**Table of Fermi velocity and density of states near the Fermi level for a set of crystals that contain nitrogen**

This table brings together the Fermi velocity and density of states near the Fermi level of 13 crystals that contain nitrogen. The numbers come from calculations with LDA in VASP. Structural relaxation was done in a separate step with PBEsol, ahead of these calculations. The mean atomic mass listed for each crystal is fixed by its formula and is not an outcome of the calculations.

| crystal | mean atomic mass (u) | mean Fermi velocity (×10⁵ m/s) | DOS within 0.2 eV of the Fermi level (states/eV per atom) |
|---|---|---|---|
| Al2PN (R-3m) | 24.7 | 8.24 | 0.20 |
| ZrHfCN (P4/mmm) | 73.9 | 8.44 | 0.24 |
| Zr2CN (P4/mmm) | 52.1 | 7.94 | 0.25 |
| Sr2N (R-3m) | 63.1 | 4.61 | 0.33 |
| HfNbN2 (P-6m2) | 74.9 | 4.71 | 0.34 |
| ZrNbCN (P4/mmm) | 52.5 | 7.84 | 0.36 |
| TiN (rock salt) | 30.9 | 7.21 | 0.41 |
| Re3N (P-6m2) | 143.2 | 6.05 | 0.44 |
| ZrWN2 (R-3m) | 75.8 | 6.19 | 0.45 |
| TaCrN2 (R-3m) | 65.2 | 5.36 | 0.48 |
| WMoN2 (P-6m2) | 77.0 | 6.41 | 0.53 |
| TiCrN2 (P4/mmm) | 32.0 | 3.55 | 0.64 |
| Ba2N (R-3m) | 96.2 | 2.75 | 0.68 |

At the top of the range, the Fermi velocity of ZrHfCN is highest, at 8.44 ×10⁵ m/s. At the bottom sits Ba2N, with 2.75 ×10⁵ m/s. Crystals with a higher density of states near the Fermi level mostly have a lower Fermi velocity, though the trend is not strict. Compare WMoN2 with Sr2N: the density of states near the Fermi level is higher for WMoN2 (0.53 states/eV per atom against 0.33 states/eV per atom), while the Fermi velocity is higher (6.41 ×10⁵ m/s against 4.61 ×10⁵ m/s). For the 3 entries that contain carbon, the mean Fermi velocity comes to 8.07 ×10⁵ m/s, while the remaining crystals average 5.51 ×10⁵ m/s.